Computed electron affinity and ionisation energy for films that contain niobium

I ran PBE calculations in GPAW 26.7.0 for 11 films that contain niobium, and the table below gives the electron affinity and ionisation energy that came out of them. The geometries come from an earlier relaxation with PBEsol, not from these calculations.

```
crystal           crystal structure                     film  electron affinity (eV)  ionisation energy (eV)
NbN(110)                     I4_1md                    7.1 Å                     2.6                   2.736
Li2TaNbO6(11-20)                R-3                   10.3 Å                     3.8                   6.980
Ta2NbN5(001)                      –  10 Å, Nb at the surface                     3.4                   4.571
LiNbO3(11-20)                   R3c                   10.3 Å                     4.0                   6.932
ScNbSi2(100)                 Pmn2_1                    3.7 Å                     4.1                   4.084
Nb2O5(100)                     Pmmn                    9.5 Å                     4.5                   6.287
YNbO4(010)                     P2/c                   10.8 Å                     3.8                   7.019
NbNO(100)                    I4_1md                    7.8 Å                     4.9                   6.350
NbGaC2(11-20)                 P-3m1                    3.5 Å                     4.5                   4.623
MgNb2O5(001)                   Cmcm                    4.9 Å                     4.0                   5.211
NbP(110)                     I4_1md                    8.2 Å                     3.9                   3.929
```

The electron affinity ranges from 2.6 eV for NbN(110) up to 4.9 eV for NbNO(100). I looked for a link between the electron affinity and the ionisation energy, but within this table there is none that stands out.